**Crystals of space group R3, effective electron mass and minimum direct gap from calculation**

For 7 crystals of space group R3, effective electron mass and minimum direct gap were computed at the rSCAN level using VASP 6.6.1 and are summarized in the table. All structures had been relaxed with r2SCAN prior to these calculations. Mean atomic masses are derived from the formulae and do not result from the calculations.

| crystal | electron mass (mₑ) | mean atomic mass (u) | minimum direct gap (eV) |
|---|---|---|---|
| GaIn5N6 | 0.038 | 60.66 | 0.30 |
| ScIn5N6 | 0.130 | 58.59 | 0.92 |
| AlIn5N6 | 0.080 | 57.09 | 0.63 |
| La2ScInO6 | 0.931 | 53.36 | 4.95 |
| Y2ScInO6 | 0.488 | 43.36 | 4.61 |
| ScGa2InO6 | 0.307 | 39.52 | 3.63 |
| ScAl2InO6 | 0.440 | 30.97 | 4.17 |

The largest minimum direct gap is found for La2ScInO6, the smallest minimum direct gap for GaIn5N6. Ordering the crystals by effective electron mass gives exactly the same sequence as ordering them by minimum direct gap. The 4 crystals that contain oxygen have a mean minimum direct gap of 4.34 eV, against 0.62 eV for the remainder.